Crystals of space group C2/m: volume per atom and density

The table lists the volume per atom and density of 7 crystals of space group C2/m, calculated with PET-OMat-S in UPET. The mean atomic mass is not a calculated result. It follows from the formula.

| crystal | volume per atom (Å³) | mean atomic mass (u) | density (g/cm³) |
|---|---|---|---|
| Sr2CN2Cl2 | 21.7 | 40.9 | 3.1 |
| NaCrSe2 | 21.1 | 58.2 | 4.6 |
| Ge3Pb | 28.5 | 106.3 | 6.2 |
| Sr2InSbN4 | 14.9 | 58.5 | 6.5 |
| Fe3Ni4 | 11.2 | 57.5 | 8.5 |
| Nb2Co7 | 12.0 | 66.5 | 9.2 |
| TiTa2C3 | 10.9 | 74.3 | 11.3 |

The volume per atom tends to be smaller where the density is higher. Counterexample: Ge3Pb and Sr2CN2Cl2. Density: 6.2 g/cm³ and 3.1 g/cm³. Volume per atom: 28.5 Å³ and 21.7 Å³. So Ge3Pb has the higher density and yet the larger volume per atom. Ge3Pb is denser than Sr2CN2Cl2 because its atoms are heavier on average (106.3 u against 40.9 u). This outweighs the larger volume per atom of Ge3Pb.